### Surface energy and work function in a set of films that contain germanium

Below are the surface energy and work function of 17 films that contain germanium. All values were calculated with r2SCAN in GPAW.

| crystal | crystal structure | film | surface energy (J/m²) | work function (eV) |
|---|---|---|---|---|
| SrPd2Ge2(100) | I4/mmm | 8.7 Å | 1.0 | 3.855 |
| ZrTiSi3Ge(100) | C2 | 6.5 Å | 1.6 | 4.131 |
| NbGe2(11-20) | P6_222 | 10.7 Å | 1.7 | 4.162 |
| HfTiSi3Ge(100) | C2 | 6.5 Å | 1.7 | 4.169 |
| TaGe2(11-20) | P6_222 | 9.1 Å | 1.5 | 4.189 |
| GeSn(100) | C2/m | 5.4 Å | 0.4 | 4.372 |
| NiRuSiGe(100) | P2_1 | 4.7 Å | 1.6 | 4.394 |
| TiNiGe(010) | Pnma | 3.8 Å | 2.0 | 4.414 |
| PdGe(010) | Pnma | 7.1 Å | 1.2 | 4.552 |
| Co2SiGe(001) | P2_1 | 17.9 Å | 2.0 | 4.589 |
| Ru2SiGe(001) | P2_1 | 9.5 Å | 2.3 | 4.605 |
| IrGe(001) | Pnma | 9.4 Å | 1.7 | 4.649 |
| Cu2GeSe3(010) | Imm2 | 11.7 Å | 0.3 | 4.778 |
| PtIrSiGe(100) | Pmn2_1 | 5.4 Å | 1.8 | 4.852 |
| NiIrSiGe(110) | Pmm2 | 9.1 Å | 1.0 | 4.868 |
| HfNiGe2(100) | Pmn2_1 | 3.9 Å | 1.2 | 4.953 |
| GeC5(11-20) | P3m1 | 4.1 Å | 1.5 | 5.340 |

For these crystals, knowing the surface energy says little about the work function. On average, the work function is 4.238 eV for the 3 crystals that contain titanium and 4.583 eV for the rest.